# Fluorine interstitials compared by defect formation energy and maximum shift of a host atom

Each row is one of 11 fluorine interstitials. The columns give defect formation energy and maximum shift of a host atom. Every value was calculated with rVV10, using the unnamed plane-wave code.

\begin{tabular}{lrrrr}
\hline
crystal & crystal structure & defect & defect formation energy (eV) & max. shift of a host atom (Å) \\
\hline
W2Mo2Te5Se2S & Cm & F interstitial, cell of 25 atoms & -1.7 & 0.1 \\
C & P6\_3/mmc & F interstitial, cell of 37 atoms & 0.5 & 0.2 \\
ReMo3TeS7 & P3m1 & F interstitial, cell of 37 atoms & -2.3 & 0.2 \\
W2Mo2TeSe7 & Cm & F interstitial, cell of 25 atoms & -0.7 & 0.3 \\
WMoSe4 & P-6m2 & F interstitial, cell of 25 atoms & -0.2 & 0.4 \\
Zr2TiSe4S2 & P3m1 & F interstitial, cell of 37 atoms & -2.1 & 0.4 \\
Zr3Te2Se4 & P3m1 & F interstitial, cell of 37 atoms & -2.4 & 0.5 \\
WMo3Te4Se4 & Imm2 & F interstitial, cell of 25 atoms & -0.1 & 0.6 \\
GaGe2SbTe5 & P3m1 & F interstitial, cell of 37 atoms & -2.5 & 1.0 \\
Ge2BiSbTe5 & R3m & F interstitial, cell of 37 atoms & -2.1 & 1.1 \\
PdF5 & C2/c & F interstitial, cell of 37 atoms & 1.9 & 1.3 \\
\hline
\end{tabular}

At the top of the maximum shift of a host atom range is the F interstitial in PdF5, with 1.3 Å. At the bottom is the F interstitial in W2Mo2Te5Se2S, with 0.1 Å. There is no clear pattern between the defect formation energy and the maximum shift of a host atom in this data. A mean maximum shift of a host atom of 0.2 Å holds for the 3 crystals that contain sulfur. The remaining ones average 0.7 Å.

All defects are in the neutral state. Energies are given for exchange of atoms with the pure elements.